### Calculated elastic constant C12 and transverse speed of sound for crystals that contain scandium

For 9 crystals that contain scandium, elastic constant C12 and transverse speed of sound were calculated with SevenNet-0 in SevenNet 0.13.0 and are given in the table.

| crystal | C12 (GPa) | transverse speed of sound (km/s) |
|---|---|---|
| ScAl2RuO6 (R3) | 172 | 3.8 |
| ScGa2InO6 (P-3m1) | 133 | 3.5 |
| ScInO3 (R3c) | 140 | 3.3 |
| LaSc2BiO6 (P-3m1) | 126 | 3.0 |
| ScGa2InS6 (R3) | 70 | 2.3 |
| ScAgS2 (P3m1) | 44 | 2.0 |
| DyScTe2 (R-3m) | 35 | 1.7 |
| ScHgF4 (R-3m) | 78 | 1.4 |
| ScIn3 (Cu3Au type) | 57 | 1.0 |

At the top of the range in elastic constant C12 stood ScAl2RuO6 with 172 GPa, and at the bottom DyScTe2 with 35 GPa. On the whole, a higher transverse speed of sound went with a higher elastic constant C12 in this table. Against this tendency, ScAgS2 had a higher transverse speed of sound than ScHgF4 (2.0 km/s and 1.4 km/s) but a lower elastic constant C12 (44 GPa and 78 GPa). A mean elastic constant C12 of 143 GPa was found for the 4 crystals that contain oxygen, and of 57 GPa for the others.